Below are calculated effective hole mass, band gap and effective electron mass for 8 crystals of three elements. Method: vdW-DF3-opt1, program: Quantum ESPRESSO 7.5. Structures: relaxed earlier with HSE06, then used as they were. Mean atomic mass is listed for reference. It follows from the formula.

```
crystal   structure  hole mass (mₑ)  band gap (eV)  electron mass (mₑ)  mean atomic mass (u)
MgTiO3          R3c             1.9            3.6                 1.9                 24.03
Mg3CdSe4      P-43m             0.4            1.9                 0.2                 62.65
SiCN2        Pmn2_1             0.6            1.6                 0.6                 17.03
SiC3N4           Pm             0.7            1.5                 0.8                 15.02
MgCdSe2       P-4m2             0.3            1.4                 0.1                 73.66
Si3CN4           Pm             0.6            1.0                 0.5                 19.04
MgCd3Se4      P-43m             0.2            0.9                 0.1                 84.68
MgCd4Te5        R3m             0.2            0.7                 0.1                111.19
```

On the whole, effective electron mass goes up with effective hole mass: where the effective hole mass is larger, the effective electron mass tends to be larger too. 4 of the crystals contain cadmium. Their effective electron mass averages 0.1 mₑ, while the others come to 0.9 mₑ.